Using GPAW 26.7.0, the maximum zone-centre phonon frequency without LO shift, c-axis product of resistivity and mean free path and lattice parameter a of 13 crystals of space group I4/mmm were calculated with PBE. The results are set out in the table below.

\begin{tabular}{lrrr}
\hline
crystal & max. phonon at Γ, no LO shift (cm⁻¹) & c-axis product of resistivity and mean free path (×10⁻¹⁶ Ω m²) & a (Å) \\
\hline
SrAl4 & 363 & 56.1 & 4.461 \\
TiTaAl2 & 315 & 10.9 & 4.001 \\
Pt2Si & 324 & 6.6 & 3.973 \\
LaC2 & 1651 & 9.8 & 3.948 \\
TaGa3 & 216 & 31.2 & 3.840 \\
NbGa3 & 236 & 37.1 & 3.828 \\
TiGa3 & 259 & 15.7 & 3.808 \\
YAg2 & 164 & 17.7 & 3.747 \\
MoSi2 & 424 & 45.2 & 3.220 \\
TaW2 & 205 & 11.4 & 3.213 \\
TaMo2 & 268 & 10.4 & 3.200 \\
NbMo2 & 255 & 9.3 & 3.199 \\
TaNi2 & 249 & 15.5 & 3.175 \\
\hline
\end{tabular}

In this table, c-axis product of resistivity and mean free path and lattice parameter a show no clear relation to each other. Of all the crystals listed, SrAl4 has the largest c-axis product of resistivity and mean free path (56.1 ×10⁻¹⁶ Ω m²) and Pt2Si the smallest (6.6 ×10⁻¹⁶ Ω m²).